Effective electron mass, bulk modulus and transverse speed of sound of crystals that contain zinc

Consider the 10 crystals that contain zinc in the table below, whose effective electron mass, bulk modulus and transverse speed of sound have been obtained from PBE calculations run in VASP. The mean atomic mass in the table is not a result of the calculations but follows directly from the formula.

| crystal | structure | electron mass (mₑ) | bulk modulus (GPa) | mean atomic mass (u) | transverse speed of sound (km/s) |
|---|---|---|---|---|---|
| MgZnO2 | Cm | 0.26 | 122.42 | 30.4 | 3.279 |
| Sr4MgZnB4O12 | C2/m | 0.50 | 95.18 | 30.7 | 3.294 |
| MgZnSiSnO6 | R3 | 0.29 | 102.59 | 33.2 | 3.414 |
| Zn4CdS5 | I-4m2 | 0.16 | 66.27 | 53.4 | 2.611 |
| LaZnPO | P4/nmm | 0.26 | 73.07 | 62.8 | 2.644 |
| Zn3HgS4 | P3m1 | 0.12 | 62.75 | 65.6 | 2.292 |
| Zn2CdHgS4 | P-42m | 0.11 | 60.12 | 71.5 | 2.131 |
| Zn4TeSe3 | P-43m | 0.08 | 52.33 | 78.3 | 2.230 |
| ZnCd2Se3 | I-4m2 | 0.06 | 48.52 | 87.9 | 1.837 |
| Zn2Cd2Te3Se | R3m | 0.06 | 41.14 | 102.2 | 1.796 |

If we order the crystals by transverse speed of sound, the effective electron mass mostly increases along the list, so a higher transverse speed of sound tends to come with a larger effective electron mass. MgZnSiSnO6 and Sr4MgZnB4O12 go against this tendency. MgZnSiSnO6 has the higher transverse speed of sound (3.414 km/s against 3.294 km/s), yet its effective electron mass is smaller: 0.29 mₑ against 0.50 mₑ.

If we split the table, the 3 crystals that contain magnesium come to a mean transverse speed of sound of 3.329 km/s, and the remaining ones to 2.220 km/s. The transverse speed of sound ranges from 1.796 km/s for Zn2Cd2Te3Se up to 3.414 km/s for MgZnSiSnO6.